Computed maximum gap near the Fermi level and change in volume per atom for point defects in crystals that contain aluminium

Here we have 9 point defects in crystals that contain aluminium. For each one, the maximum gap near the Fermi level and change in volume per atom were calculated with LAK in VASP.

```
crystal     crystal structure                                                                defect  max. gap near the Fermi level (eV)  change in volume (%)
BaAlSiH                  P3m1  Sn-doped, +0.5% biaxial strain in the (0001) plane, cell of 36 atoms                                 1.0                 0.690
Al5InSb6                   Pm                                            Sn-doped, cell of 24 atoms                                 0.5                 2.781
Al3GaSb2P2              P-4m2                                             S-doped, cell of 32 atoms                                 1.0                 0.044
Al3In2N5                 R-3m                                            Ti-doped, cell of 40 atoms                                 2.0                -1.177
AlIn4As5                  R3m                                                                25% Cd                                 0.3                -0.091
Sc2Al3GaN6               Amm2                                             O-doped, cell of 24 atoms                                 2.6                 0.607
ScAl2InN4                R-3m                                                              12.5% Si                                 2.0                -0.801
MgAl2O4                   R3m                                             F-doped, cell of 28 atoms                                 5.0                 3.282
Al4AsP3                 P-4m2                       25% Ge, +1.5% biaxial strain in the (001) plane                                 1.5                 0.693
```

In the table, F-doped MgAl2O4 has the largest change in volume per atom. That value is 3.282 %. At the other end sits Ti-doped Al3In2N5, with -1.177 %. The change in volume per atom and the maximum gap near the Fermi level do not track each other here. Knowing one tells you little about the other. 3 of the crystals contain nitrogen. Their average change in volume per atom comes to -0.457 %. The other crystals average 1.233 %.